**Net spin moment per atom, volume per atom and formation energy: results for crystals that contain cobalt**

For 7 crystals that contain cobalt, we calculated net spin moment per atom, volume per atom and formation energy with PBE in VASP 6.6.1. The results are in the table. The column with mean atomic mass needs no calculation. The formula fixes it.

| crystal | structure | net moment per atom (μB) | mean atomic mass (u) | volume per atom (Å³) | formation energy (eV/atom) |
|---|---|---|---|---|---|
| TiCo3 | I4/mmm | 0.761 | 56.17 | 11.81 | -0.20 |
| YGa6Co6 | Immm | 0.233 | 66.22 | 13.71 | -0.33 |
| NaZr2CoF11 | C2/m | 0.200 | 31.56 | 14.69 | -3.23 |
| LaCo2SiGe | P4/nmm | 0.062 | 71.50 | 16.46 | -0.61 |
| Sc2Ga8Co | P4/mmm | 0.000 | 64.24 | 16.79 | -0.46 |
| Sr3Co4Si4 | I-43m | 0.000 | 55.54 | 17.96 | -0.43 |
| LaZnCo | Pnma | 0.000 | 87.74 | 19.35 | -0.20 |

A larger volume per atom tends to go with a smaller net spin moment per atom.